Outward shift of the neighbours and defect formation energy of point defects in crystals that contain iridium: calculated values

I calculated the outward shift of the neighbours and defect formation energy of 15 point defects in crystals that contain iridium with PBEsol, using the unnamed plane-wave code, and the values are collected below.

```
crystal,crystal structure,defect,mean outward shift of neighbours (Å),defect formation energy (eV)
BaIr2O6,P-31m,"Ir vacancy, cell of 26 atoms",0.335,3.689
Ir3Te4Se4,P-1,"Te-on-Ir antisite (site 1 of 3), cell of 33 atoms",0.315,1.811
Ni3IrSi4,Pm,"Ir-on-Ni antisite (site 2 of 3), cell of 32 atoms",0.039,-0.287
Ir4SiGe3,R3,"Ge-on-Si antisite, cell of 32 atoms",0.029,0.760
CuIrGeS4,Imma,"Ge vacancy, cell of 27 atoms",-0.006,3.434
VIr3,I4/mmm,"V-on-Ir antisite (site 1 of 2), cell of 32 atoms",-0.010,1.372
Ni2PtIrSi4,Pm,"Ni vacancy (site 1 of 2), cell of 31 atoms",-0.019,2.148
Ti4Ni3IrSi4,Pm,"Ti vacancy (next to 2 Ir, 4 Ni and 5 Si), cell of 23 atoms",-0.030,3.913
LaIr3B2,P6/mmm,"La vacancy, cell of 35 atoms",-0.033,3.367
IrBiO4,C2/c,"Ir-on-Bi antisite, cell of 36 atoms",-0.050,3.132
LaIrSi3,I4mm,"Ir vacancy, cell of 44 atoms",-0.082,3.695
HfTiIr2Si4,Pm,"Si vacancy (site 4 of 4), cell of 31 atoms",-0.087,0.415
NbIr2BiS8,–,"S vacancy (site 5 of 8), sheet, cell of 35 atoms",-0.144,0.924
IrWO5,Amm2,"O vacancy (next to 2 Ir and 1 W), cell of 27 atoms",-0.173,2.458
ZnAlIr4B4,C2/m,"Ir vacancy (site 1 of 2), cell of 29 atoms",-0.226,2.950
```

Across these crystals, the defect formation energy shows no clear dependence on the outward shift of the neighbours. The outward shift of the neighbours ranges from −0.226 Å for the Ir vacancy in ZnAlIr4B4 to 0.335 Å for the Ir vacancy in BaIr2O6.